**Volume per atom, Debye temperature and longitudinal speed of sound for a set of crystals of three elements**

The table below gives the volume per atom, Debye temperature and longitudinal speed of sound of 16 crystals of three elements. All values were calculated with PBEsol in the unnamed code.

| crystal | structure | volume per atom (Å³) | elastic Debye temperature (K) | longitudinal speed of sound (km/s) |
|---|---|---|---|---|
| GaIn2As3 | Imm2 | 26.24 | 263.10 | 4.26 |
| Ge3TeSe2 | C2/c | 22.91 | 313.38 | 4.46 |
| NaAsSe2 | R-3m | 22.62 | 282.86 | 4.17 |
| ScTlS2 | P6_3/mmc | 22.17 | 275.91 | 4.13 |
| HfTiSe4 | P2_1 | 21.18 | 245.93 | 3.64 |
| PdSnS | Pca2_1 | 19.01 | 320.51 | 4.88 |
| ScZnAu | Cmcm | 17.56 | 262.03 | 4.14 |
| Nb6AlIr | Pm-3 | 16.80 | 408.86 | 5.87 |
| Ta5CoMo4 | P4/mmm | 15.85 | 322.37 | 5.01 |
| RhIrMo6 | P-4m2 | 15.01 | 414.30 | 6.08 |
| V12AlSn3 | Fm-3 | 14.43 | 272.51 | 5.40 |
| Ge5SnN8 | Pm | 13.02 | 489.81 | 6.53 |
| NbMn2Ge | Ama2 | 12.89 | 470.09 | 6.38 |
| ScAlN2 | P-4m2 | 12.28 | 601.98 | 8.54 |
| Ta4SiC3 | P6_3/mmc | 12.22 | 495.94 | 6.08 |
| TaVN2 | Imm2 | 9.58 | 735.47 | 7.85 |

No crystal in the table exceeds the Debye temperature of TaVN2, which is 735.47 K, and none falls below that of HfTiSe4, which is 245.93 K. Crystals with a higher Debye temperature mostly have a higher longitudinal speed of sound as well. Compare Ge3TeSe2 with V12AlSn3. The Debye temperature of Ge3TeSe2 is higher (313.38 K against 272.51 K), while its longitudinal speed of sound is lower (4.46 km/s against 5.40 km/s), contrary to the tendency. The 3 crystals that contain nitrogen have a mean Debye temperature of 609.09 K. For the others, the mean is 334.45 K.